### Crystals that contain zinc: computed entropy at 298 K, longitudinal speed of sound and transverse speed of sound

Using VASP with PBEsol, the entropy at 298 K, longitudinal speed of sound and transverse speed of sound were calculated for 15 crystals that contain zinc, and the table below gives the values.

```
crystal         structure  entropy at 298 K (J/(K·mol of atoms))  longitudinal speed of sound (km/s)  transverse speed of sound (km/s)
LiZnN        half-Heusler                                     18                               7.076                             4.314
ZnBeS2                R3m                                     22                               6.514                             3.614
ZnBeS2              P-4m2                                     22                               6.581                             3.667
ZnS                P6_3mc                                     29                               5.450                             2.861
Zn3CdS4                Cm                                     32                               4.994                             2.522
Zn2SeS               P3m1                                     33                               4.810                             2.519
ZnAl2Se4              I-4                                     33                               4.190                             2.421
Li4ZnCd3As4         P-43m                                     33                               4.393                             2.576
TiZn3          Cu3Au type                                     33                               5.044                             2.622
Mg3ZnSe4               Cm                                     34                               4.432                             2.107
ZnCd3S4             P-43m                                     35                               4.453                             2.104
YZn5               P6/mmm                                     37                               4.921                             2.874
Zn2HgSe2S           I-4m2                                     39                               3.920                             1.945
ZnCd3Se4               Cm                                     42                               3.710                             1.742
ZnGaInTe4             I-4                                     44                               3.148                             1.793
```

At one end of the range lies LiZnN, with a longitudinal speed of sound of 7.076 km/s. At the other lies ZnGaInTe4, with 3.148 km/s. In most cases, a crystal with a higher longitudinal speed of sound also has a higher transverse speed of sound. Zn2SeS and Li4ZnCd3As4 run against this tendency: the longitudinal speed of sound of Zn2SeS is higher (4.810 km/s against 4.393 km/s), yet its transverse speed of sound is lower (2.519 km/s against 2.576 km/s).